# Lattice parameter a, Poisson's ratio, shear modulus and transverse speed of sound of crystals of space group I2_12_12_1

This table covers 7 crystals of space group I2_12_12_1 and gives lattice parameter a, Poisson's ratio, shear modulus and transverse speed of sound for each. The values come from PET-OMat-S calculations run in UPET 0.3.1.

```
crystal      a (Å)  Poisson's ratio  shear modulus (GPa)  transverse speed of sound (km/s)
Al3AgAsPTe2   5.84             0.38                14.22                             1.815
Sr2Au3PdGe4   6.44             0.35                22.30                             1.583
SiSn          6.06             0.24                33.32                             2.745
ZnSiSbAs      5.88             0.24                34.67                             2.693
ZnAlPdPt5     5.55             0.36                60.71                             1.936
AlGaAsN       5.10             0.25                62.25                             3.629
CoNi5CuPt     5.09             0.32                82.15                             2.738
```

Sr2Au3PdGe4 has the largest lattice parameter a in the table, 6.44 Å. CoNi5CuPt has the smallest lattice parameter a, 5.09 Å. Where the lattice parameter a is larger, the shear modulus is mostly lower. SiSn and Al3AgAsPTe2 go against this. SiSn has the larger lattice parameter a (6.06 Å against 5.84 Å) but the higher shear modulus (33.32 GPa against 14.22 GPa).